**Mean nearest-neighbour distance, minimum direct gap and formation energy for a set of crystals of four elements**

The mean nearest-neighbour distance, minimum direct gap and formation energy shown below were computed for 13 crystals of four elements using PBE in GPAW. The mean atomic mass is not a result of the calculations but follows directly from the chemical formula.

```
crystal,mean nearest-neighbour distance (Å),minimum direct gap (eV),mean atomic mass (u),formation energy (eV/atom)
Be2CdHgTe4 (P3m1),2.5591,0.8,105.2,-0.2512
CoCuSeO (R3m),2.0131,0.6,54.4,-0.3331
Be2CdHgSe4 (P3m1),2.3540,0.7,80.9,-0.4877
KLaAl2As2 (Pm),2.7767,0.2,63.6,-0.4906
Al2Ga2AsP3 (Fmm2),2.4007,1.6,45.2,-0.4922
ZnCd3Se2S2 (P3m1),2.5376,0.7,78.1,-0.6522
NaMn2InS4 (I-42m),2.4506,1.8,47.0,-0.7291
InTl2CuCl6 (P-3m1),2.7002,1.2,80.0,-0.9421
Cs2ScInBr6 (Fm-3m),3.0131,2.4,90.5,-1.6856
MgV2SiO8 (Amm2),1.7242,0.8,23.5,-2.2042
LaScBi2O6 (R3),2.2039,3.1,69.8,-2.2731
ZrTi2Pb3O9 (Cmm2),2.0181,2.9,63.5,-2.3557
SrCaTi2O6 (I4mm),2.0213,2.1,31.9,-3.0954
```

- Crystals with a higher mean atomic mass tend to have a larger mean nearest-neighbour distance as well.
- Among the departures from this tendency is Be2CdHgSe4. Its mean atomic mass of 80.9 u exceeds the 63.6 u of KLaAl2As2, whereas its mean nearest-neighbour distance (2.3540 Å) is smaller than the 2.7767 Å found for KLaAl2As2.
- Another exception is found in LaScBi2O6 and NaMn2InS4. Here LaScBi2O6 has the higher mean atomic mass, 69.8 u against 47.0 u for NaMn2InS4, while its mean nearest-neighbour distance of 2.2039 Å is smaller than that of NaMn2InS4, which is 2.4506 Å.
- In terms of mean nearest-neighbour distance, the table spans from MgV2SiO8, at 1.7242 Å, up to Cs2ScInBr6, at 3.0131 Å.